Results for crystals that contain niobium, formation energy and density

Below are the formation energy and density for 11 crystals that contain niobium, calculated with LDA as implemented in VASP 6.6.1.

```
crystal,formation energy (eV/atom),density (g/cm³)
TaNbC2 (P-6),-0.10,10.5
Nb3Au (Pm-3n),-0.13,11.5
Nb3Al (Pm-3n),-0.18,7.5
TiNbC2 (P6_3mc),-0.23,5.6
TiNbMn4 (P6_3mc),-0.27,8.2
Nb3Ge (Pm-3n),-0.32,8.8
ZrNb3Si4 (Pmm2),-0.44,6.4
TaNbC2 (Fd-3m),-0.65,11.4
TaNbIn2O8 (P2),-2.69,7.4
NbO2 (fluorite),-2.81,7.0
Hf2NbWO8 (Cmmm),-3.15,9.0
```

TaNbC2 (P-6) has the highest formation energy in the table at −0.10 eV/atom, while Hf2NbWO8 has the lowest at −3.15 eV/atom. In this table the density and the formation energy show no clear relation to each other. Despite a very similar density, 7.5 g/cm³ and 7.4 g/cm³, the formation energy of Nb3Al (−0.18 eV/atom) is clearly different from that of TaNbIn2O8 (−2.69 eV/atom).